**A look at electron affinity and mean nearest-neighbour distance in films that contain oxygen**

What follows are the calculated electron affinity and mean nearest-neighbour distance of 11 films that contain oxygen. The method was PBEsol, and the program was VASP.

| crystal | crystal structure | film | electron affinity (eV) | mean nearest-neighbour distance (Å) |
|---|---|---|---|---|
| NiP2O6(11-20) | P-31m | 9.0 Å | 6.0 | 1.676 |
| In2Ge2O7(110) | C2/m | 10.5 Å | 5.8 | 1.831 |
| Hf2SeO3(100) | – | 10 Å, Se at the surface | 4.9 | 2.115 |
| Ga2O3(100) | C2/m | 6.0 Å | 4.9 | 1.866 |
| ScGaHgO4(11-20) | R3m | 6.7 Å | 4.7 | 1.968 |
| AlGaO3(100) | C2/m | 5.8 Å | 3.8 | 1.839 |
| MgTiO3(0001) | – | 9 Å, Mg at the surface | 2.4 | 1.888 |
| Al2O3(0001) | R-3c | 10.9 Å | 1.7 | 1.808 |
| MgO(001) | – | 8 Å, Mg at the surface | 1.6 | 2.097 |
| BaSrO2(11-20) | P-6m2 | 5.5 Å | 1.3 | 2.388 |
| LiBO2(010) | P2_1/c | 6.6 Å | 1.1 | 1.486 |

The electron affinity and the mean nearest-neighbour distance do not follow each other in any obvious way. BaSrO2(11-20) has the largest mean nearest-neighbour distance in the table. The smallest belongs to LiBO2(010).